Computed band gaps of selected crystals of 5 elements

For this report I calculated the band gaps of 10 crystals of 5 elements, using PBE in CP2K, and the results are gathered in the table below. The crystal structures had already been relaxed with PBEsol before these calculations were done. The mean atomic mass was not calculated but simply worked out from each formula.

```
crystal        structure  band gap (eV)  mean atomic mass (u)
KLaHfBiO6          F-43m            0.0                  66.1
HfTi2Co3SiGe2         Pm            0.0                  69.4
MgCd2HgSe2S2          Pm            0.7                  84.0
BaSr2Sn4PbO12     P4/mmm            1.0                  59.3
MgGa2In2CdO8          Pm            1.3                  45.3
BaSrZrTiO6          P4/n            2.5                  46.0
ScAlGaInO6            R3            3.3                  35.2
Li2SiSnCO7        P2_1/m            3.4                  23.7
BaCaZrHfO6          Pmmm            3.4                  54.3
Lu4ScAl2GaO12         R3            3.7                  53.0
```

Crystals whose band gap is larger mostly turn out to have a lower mean atomic mass. One exception concerns BaCaZrHfO6 and MgGa2In2CdO8. The band gap is larger for BaCaZrHfO6 (3.4 eV) than for MgGa2In2CdO8 (1.3 eV), while the mean atomic mass of BaCaZrHfO6, at 54.3 u, is higher than that of MgGa2In2CdO8, at 45.3 u.